Computed substitution energy and distance to the site's neighbours of gallium-doped crystals that contain germanium

This table covers 9 gallium-doped crystals that contain germanium. Their substitution energy and distance to the site's neighbours were obtained from calculations with r2SCAN in VASP 6.6.1.

| crystal | crystal structure | defect | substitution energy (eV) | mean distance to neighbours (Å) |
|---|---|---|---|---|
| Si3GeO8 | Cmmm | Ga-doped, cell of 24 atoms | 4.6 | 1.921 |
| Cr3Ge2 | P-6m2 | Ga-doped, cell of 30 atoms | 0.1 | 2.355 |
| Si7Ge | P2_1/m | Ga-doped, cell of 32 atoms | 0.6 | 2.392 |
| Si3Ge | Pmc2_1 | Ga-doped, cell of 32 atoms | 0.5 | 2.392 |
| SiGe2 | Pm | Ga-doped, cell of 24 atoms | 0.3 | 2.408 |
| Si5Ge7 | P3m1 | Ga-doped, cell of 36 atoms | 0.2 | 2.423 |
| SiGe5 | C2/m | Ga-doped, cell of 24 atoms | 0.2 | 2.426 |
| Si10GeSn5 | P2 | Ga-doped, cell of 32 atoms | -0.1 | 2.440 |
| SiGe7 | Amm2 | Ga-doped, cell of 32 atoms | 0.1 | 2.446 |

As the substitution energy increases, the distance to the site's neighbours tends to decrease. Ga-doped SiGe2 has a higher substitution energy than Ga-doped Cr3Ge2 (0.3 eV against 0.1 eV), yet its distance to the site's neighbours is larger, at 2.408 Å against 2.355 Å.

The defects are neutral, and their energies refer to atoms exchanged with the pure elements.